## Effective electron mass and effective hole mass of crystals that contain bromine

Here we have 11 crystals that contain bromine, and for each one the table lists the effective electron mass and effective hole mass, all calculated with PBE in PySCF. Just so it's clear where the structures come from, they had been relaxed with PBEsol beforehand, not with the method used for these values.

```
crystal       structure  electron mass (mₑ)  hole mass (mₑ)
CsGeBrCl2        P4/mmm               0.077            0.05
RbPbI2Br         P4/mmm               0.128            0.09
CsPbIBrCl          Pmmm               0.163            0.15
CsPbBrCl2        P4/mmm               0.190            0.15
InBr               Cmcm               0.205            0.25
In2IBr             C2/m               0.208            0.24
Cs2Pb2Br3Cl3       R-3m               0.212            0.14
In2IBr             Amm2               0.231            0.22
Tl3Br2Cl          P-6m2               0.248            0.34
Cs2Pb2BrCl5        Cmmm               0.265            0.18
RbBr2F           P4/mmm               0.365            1.70
```

If we look down the effective electron mass column, RbBr2F has the largest effective electron mass, 0.365 mₑ, while CsGeBrCl2 has the smallest effective electron mass, 0.077 mₑ. There's a trend here: go to a larger effective electron mass and the effective hole mass tends to be larger too. One exception is Cs2Pb2BrCl5 against InBr: Cs2Pb2BrCl5 has the larger effective electron mass (0.265 mₑ against 0.205 mₑ), yet its effective hole mass is smaller, 0.18 mₑ against 0.25 mₑ. Calculations like these do not tell us whether every one of these crystals can actually be made, and some exist only on paper.